### Crystals of four elements: density and minimum direct gap

The table below gives the density and minimum direct gap of 9 crystals of four elements, calculated with PBEsol in VASP.

```json
[
  {"crystal": "Zr2HfSiO8 (I-42m)", "density (g/cm³)": 6.793, "minimum direct gap (eV)": 4.42},
  {"crystal": "Li2AlGaO4 (Pc)", "density (g/cm³)": 3.466, "minimum direct gap (eV)": 4.04},
  {"crystal": "CsRbGe2Cl6 (Pm)", "density (g/cm³)": 3.022, "minimum direct gap (eV)": 3.62},
  {"crystal": "LiLaMo2O8 (I-4)", "density (g/cm³)": 4.920, "minimum direct gap (eV)": 3.48},
  {"crystal": "TaSi2BiO8 (I-4m2)", "density (g/cm³)": 6.899, "minimum direct gap (eV)": 1.64},
  {"crystal": "YScAl2N4 (P2/m)", "density (g/cm³)": 4.802, "minimum direct gap (eV)": 0.59},
  {"crystal": "LuAlGa2Se6 (R3)", "density (g/cm³)": 6.024, "minimum direct gap (eV)": 0.56},
  {"crystal": "Ca2Mg4Bi3P (P3m1)", "density (g/cm³)": 5.089, "minimum direct gap (eV)": 0.48},
  {"crystal": "AlGaIn4N6 (P3)", "density (g/cm³)": 6.404, "minimum direct gap (eV)": 0.42}
]
```

In this table there is no clear relation between minimum direct gap and density.